# Results for crystals of space group P3m1 that contain nitrogen: bulk modulus, volume per atom and elastic constant C11

The bulk modulus, volume per atom and elastic constant C11 of 17 crystals of space group P3m1 that contain nitrogen were computed at the PET-OMat-S level with UPET. The table below collects the results.

| crystal | bulk modulus (GPa) | volume per atom (Å³) | C11 (GPa) |
|---|---|---|---|
| Al3AsPN | 87 | 17.956 | 127.48 |
| Al3Ga4BAs4N4 | 95 | 16.077 | 154.18 |
| Y3Al2GaN6 | 126 | 14.640 | 183.52 |
| Al2Ga2SbN3 | 98 | 14.885 | 216.51 |
| AlGaIn4N6 | 134 | 14.421 | 222.94 |
| HfTa2CrN4 | 198 | 12.979 | 262.34 |
| TiTa2CrN4 | 208 | 12.360 | 262.86 |
| Al3GaIn2N6 | 157 | 12.544 | 276.18 |
| Ta2W3MoN6 | 264 | 12.323 | 298.37 |
| TaRuCN | 243 | 10.753 | 311.53 |
| AlWCN | 208 | 11.937 | 317.84 |
| W3MoN4 | 288 | 11.902 | 367.35 |
| Zr3HfNb2N6 | 252 | 11.685 | 404.37 |
| ZrHf4NbN6 | 253 | 11.633 | 422.92 |
| NbAl2Mo3N6 | 293 | 9.659 | 480.57 |
| Ta2Mo4CN5 | 331 | 10.441 | 507.77 |
| TaNb2CN2 | 305 | 11.262 | 542.00 |

The highest elastic constant C11 was found for TaNb2CN2, at 542.00 GPa. The lowest elastic constant C11 belonged to Al3AsPN, at 127.48 GPa. A higher elastic constant C11 generally went together with a higher bulk modulus. Against this tendency, the bulk modulus of AlWCN (208 GPa) was lower than that of Ta2W3MoN6 (264 GPa), even though its elastic constant C11 was higher (317.84 GPa against 298.37 GPa). The comparison of ZrHf4NbN6 with W3MoN4 gave another exception. ZrHf4NbN6 had the higher elastic constant C11, at 422.92 GPa against 367.35 GPa, and yet its bulk modulus was lower, at 253 GPa against 288 GPa. Averaged over the 4 crystals that contain niobium, the elastic constant C11 was 462.47 GPa. For the remaining crystals the mean was 269.91 GPa.